Using the unnamed code with r2SCAN, the distance to the site's neighbours and density of states near the Fermi level were calculated for 13 point defects in crystals that contain molybdenum, and the results are collected in the table below.

```
crystal     crystal structure                      defect  mean distance to neighbours (Å)  DOS within 0.4 eV of the Fermi level (states/eV per atom)
TaWMo                    I4mm                    11.1% Nb                             2.97                                                        0.4
Pt2WMo                   Pmm2  Pb-doped, cell of 32 atoms                             2.86                                                        0.6
NbW2Mo                   Pmmm                    12.5% Ta                             2.77                                                        0.4
Mo                        bcc  Ti-doped, cell of 32 atoms                             2.74                                                        0.6
W2MoSi4Ge2               Fmm2  Ti-doped, cell of 27 atoms                             2.65                                                        0.2
TaNbMo4P6                  Cm  As-doped, cell of 24 atoms                             2.54                                                        0.4
Mo5B6                    Cmmm                       20% V                             2.29                                                        0.4
V2W2MoC3N2                 Cm                     16.7% S                             2.28                                                        0.2
CrMoCN                  P-6m2  Si-doped, cell of 32 atoms                             2.27                                                        0.4
K2RuMoO6               P4/mmm  In-doped, cell of 40 atoms                             2.11                                                        0.3
W2MoN3                   P3m1                      25% Zr                             2.10                                                        0.6
Ga2Mo2C              P6_3/mmc                       25% V                             2.03                                                        0.5
WMoSi2C4                 P3m1  Al-doped, cell of 32 atoms                             2.00                                                        0.4
```

In this table, there is no clear relation between the distance to the site's neighbours and the density of states near the Fermi level.